The following table holds the shear modulus, maximum zone-centre phonon frequency without LO shift and bulk modulus of 12 crystals of space group Amm2. The values come from calculations in Quantum ESPRESSO with PBEsol. The mean atomic mass is taken from the formula, not calculated.

| crystal | shear modulus (GPa) | max. phonon at Γ, no LO shift (cm⁻¹) | bulk modulus (GPa) | mean atomic mass (u) |
|---|---|---|---|---|
| Mg4H7F | 34 | 1457.8 | 55.19 | 10.3 |
| ZnBe3O4 | 81 | 902.1 | 177.69 | 19.6 |
| AlGaB2N4 | 178 | 938.3 | 265.93 | 21.8 |
| TiSi3C4 | 113 | 806.1 | 203.30 | 22.5 |
| ZrSi3C4 | 83 | 825.8 | 187.60 | 27.9 |
| CaCdS2O8 | 30 | 1121.5 | 74.47 | 28.7 |
| Al4AsP3 | 44 | 426.8 | 83.03 | 34.5 |
| HfSi3C4 | 89 | 843.1 | 190.52 | 38.8 |
| MgZn2CdO4 | 27 | 575.7 | 114.03 | 41.4 |
| CsRbCu2O4 | 13 | 664.0 | 34.10 | 51.2 |
| MgZnCd2Se4 | 17 | 293.5 | 53.64 | 78.8 |
| K4Ag2BiAs | 9 | 212.2 | 19.35 | 82.0 |

Across the table, the maximum zone-centre phonon frequency without LO shift mostly decreases as the mean atomic mass increases. CaCdS2O8 and ZnBe3O4 depart from this tendency. The mean atomic mass of CaCdS2O8 is higher (28.7 u against 19.6 u), but its maximum zone-centre phonon frequency without LO shift is higher (1121.5 cm⁻¹ against 902.1 cm⁻¹). Along TiSi3C4 806.1 cm⁻¹, ZrSi3C4 825.8 cm⁻¹, HfSi3C4 843.1 cm⁻¹, only one element changes, each time to the next heavier member of its group, and the maximum zone-centre phonon frequency without LO shift grows with every step.